### Computed distance to the site's neighbours and change in volume per atom for point defects in crystals that contain oxygen

The following table contains calculated distance to the site's neighbours and change in volume per atom for 11 point defects in crystals that contain oxygen. The calculations were done with r2SCAN in VASP.

```
crystal    crystal structure                      defect  mean distance to neighbours (Å)  change in volume (%)
LaTaO4                Cmc2_1                     6.25% P                             2.47                 3.917
LiGaO2                  R-3m   F-doped, cell of 28 atoms                             2.17                 3.666
Al2SiO5                 Pnma  Cd-doped, cell of 32 atoms                             2.17                 5.355
CdSb2O6                P-31m  Sn-doped, cell of 27 atoms                             2.07                 0.301
AlGaO3                   R32                      25% Zn                             2.06                 2.568
ZrNbO4                 P-4m2  Hf-doped, cell of 24 atoms                             2.04                −0.390
LiTi2O4                 Imm2   N-doped, cell of 35 atoms                             1.98                 0.884
WO3                ReO3 type                     16.7% N                             1.95                 2.253
BaSrTi2O6               P4mm                     4.17% N                             1.94                 0.296
ZnO              zinc blende                     12.5% N                             1.93                −0.261
HfTiO4                Pmc2_1  Ta-doped, cell of 24 atoms                             1.92                 0.170
```

In general, the change in volume per atom is larger where the distance to the site's neighbours is larger, though not in every case. The tendency does not hold for Hf-doped ZrNbO4 and BaSrTi2O6 with 4.17% N. The distance to the site's neighbours of Hf-doped ZrNbO4 is larger (2.04 Å, against 1.94 Å for BaSrTi2O6 with 4.17% N). Its change in volume per atom is smaller (−0.390 %, against 0.296 %). Likewise, Sn-doped CdSb2O6 does not follow the trend when compared with WO3 with 16.7% N. With a distance to the site's neighbours of 2.07 Å, Sn-doped CdSb2O6 exceeds the 1.95 Å of WO3 with 16.7% N, while its change in volume per atom (0.301 %) is smaller than the 2.253 % found for WO3 with 16.7% N. The mean distance to the site's neighbours is 1.95 Å among the 3 crystals that contain titanium and 2.11 Å among the others.